The table below gives the band gap and formation energy of 15 crystals that contain potassium, calculated with RPBE in SIESTA.

```
crystal                   band gap (eV)  formation energy (eV/atom)
KAgMo2C2 (P-6m2)                   0.00                        0.48
RbKBa6 (P-6m2)                     0.00                        0.22
KBa3 (P6_3/mmc)                    0.00                        0.21
KC8 (Fddd)                         0.00                       −0.13
KNaTa2S6 (P4/mmm)                  0.00                       −0.96
KSbO2 (R-3m)                       0.27                       −1.13
KBiO2 (R-3m)                       0.98                       −1.24
KNaNbSbO6 (F-43m)                  1.57                       −1.85
KNiF3 (cubic perovskite)           1.52                       −2.37
KHf2BiO6 (Amm2)                    3.20                       −2.57
KBiF4 (Cmmm)                       3.14                       −2.63
KScO2 (R-3m)                       3.69                       −2.71
KScHf2O6 (Amm2)                    3.36                       −3.03
KYHf2O6 (Amm2)                     3.98                       −3.12
KLaHf2O6 (Amm2)                    3.45                       −3.19
```

In most cases, a crystal whose formation energy is higher has a smaller band gap. Compare KNaNbSbO6 with KNiF3: the formation energy is −1.85 eV/atom for KNaNbSbO6 and −2.37 eV/atom for KNiF3, so KNaNbSbO6 has the higher formation energy. Its band gap, however, is larger, 1.57 eV against 1.52 eV. The formation energy ranges from −3.19 eV/atom for KLaHf2O6 to 0.48 eV/atom for KAgMo2C2.